**Crystals of space group P4mm that contain phosphorus compared by lattice parameter c, density and mean nearest-neighbour distance**

Below are the lattice parameter c, density and mean nearest-neighbour distance of 15 crystals of space group P4mm that contain phosphorus, all calculated in GPAW at the PBEsol level.

```
crystal    c (Å)  density (g/cm³)  mean nearest-neighbour distance (Å)
NaLiFe2P2   6.45              3.8                                2.398
BaCd2AsP    7.35              5.4                                2.744
K2Mg2SbP    7.89              2.8                                2.977
BaZn2AsP    7.19              4.9                                2.595
Li2PbSbP    7.76              5.4                                2.669
NaTi2PC     5.78              2.9                                2.230
KIn2PC      6.78              4.1                                2.481
Cr2Cu2AsP   6.36              7.3                                2.379
Hf2Si2PI    8.88              8.4                                2.665
BaSn2AsP    6.34              4.8                                2.779
KTi2PC      6.58              2.8                                2.308
Li2PbAsP    7.11              5.2                                2.608
Cs2Mg2SbP   8.62              4.1                                3.050
Rb2Mg2SbP   8.20              3.5                                3.015
Li2Fe2AsP   5.99              4.7                                2.369
```

Where the lattice parameter c is larger, the mean nearest-neighbour distance tends to be larger too. Compare BaZn2AsP and BaSn2AsP: the lattice parameter c is 7.19 Å against 6.34 Å, so larger for BaZn2AsP, but the mean nearest-neighbour distance of BaZn2AsP, 2.595 Å, is smaller than the 2.779 Å of BaSn2AsP. Going down the group, the lattice parameter c rises throughout: K2Mg2SbP 7.89 Å, Rb2Mg2SbP 8.20 Å, Cs2Mg2SbP 8.62 Å.